## Results for crystals that contain magnesium: volume per atom and longitudinal speed of sound

Scope: 8 crystals that contain magnesium. Quantities: volume per atom and longitudinal speed of sound. All were calculated with PET-MAD-S 1.6 in UPET 0.3.1.

\begin{tabular}{lrrr}
\hline
crystal & structure & volume per atom (Å³) & longitudinal speed of sound (km/s) \\
\hline
MgBe7C4 & P-43m & 7.550 & 11.891 \\
MgHg4S5 & I-4m2 & 25.410 & 3.363 \\
CaMg2CdS4 & Cm & 25.330 & 5.145 \\
Mg2TaN3 & C2/m & 10.400 & 7.287 \\
Mg3Zn6Cd3Se8S4 & Cm & 23.946 & 4.353 \\
Mg3AlBS6 & Pmn2\_1 & 19.530 & 6.119 \\
Mg2ZnCdS4 & Cm & 22.529 & 5.274 \\
MgHgS2 & R3m & 24.388 & 3.968 \\
\hline
\end{tabular}

The volume per atom ranges from 7.550 Å³ for MgBe7C4 to 25.410 Å³ for MgHg4S5. Sorting by volume per atom roughly reverses the order by longitudinal speed of sound. A larger volume per atom mostly means a lower longitudinal speed of sound. An exception: CaMg2CdS4 has a larger volume per atom than Mg3Zn6Cd3Se8S4 (25.330 Å³, 23.946 Å³), but a higher longitudinal speed of sound (5.145 km/s, 4.353 km/s). The 3 crystals that contain cadmium have a mean volume per atom of 23.935 Å³. The others average 17.456 Å³.